Calculated volume per atom, formation energy and band gap of crystals that contain chlorine

The following data cover 13 crystals that contain chlorine. Their volume per atom, formation energy and band gap were calculated with PBEsol, using GPAW 26.7.0.

\begin{tabular}{lrrrr}
\hline
crystal & structure & volume per atom (Å³) & formation energy (eV/atom) & band gap (eV) \\
\hline
K4NaCl5 & I4/m & 28.454 & -1.9607 & 5.0 \\
Li6IBrCl4 & Cmmm & 18.838 & -1.7292 & 5.0 \\
K2SnCl6 & P4/mnc & 27.241 & -1.5420 & 2.7 \\
ZrVCl6 & Fm-3m & 28.619 & -1.5214 & 0.4 \\
Cs2SnPbBrCl5 & I4mm & 35.287 & -1.5058 & 1.2 \\
Cs2HgCl4 & P2\_1 & 35.443 & -1.5056 & 3.0 \\
CsInBrCl & P4mm & 31.548 & -1.3161 & 2.5 \\
K2CuBiCl6 & Fm-3m & 26.975 & -1.3026 & 0.8 \\
CdCl2 & Pnnm & 24.152 & -1.1183 & 2.6 \\
TlBiCl4 & Cmmm & 34.143 & -0.9990 & 1.5 \\
TiNbAs2Cl2 & P2/m & 18.918 & -0.8443 & 0.0 \\
Hg2PCl & P3m1 & 28.005 & -0.1580 & 0.0 \\
Au2AsCl & R3m & 23.039 & 0.1034 & 0.0 \\
\hline
\end{tabular}

Judged from this table, formation energy and volume per atom are not related in any obvious manner. For the 3 crystals that contain caesium, the volume per atom averages 34.093 Å³. The remaining entries average 25.838 Å³.

Calculations with PBEsol generally underestimate band gaps relative to measurement.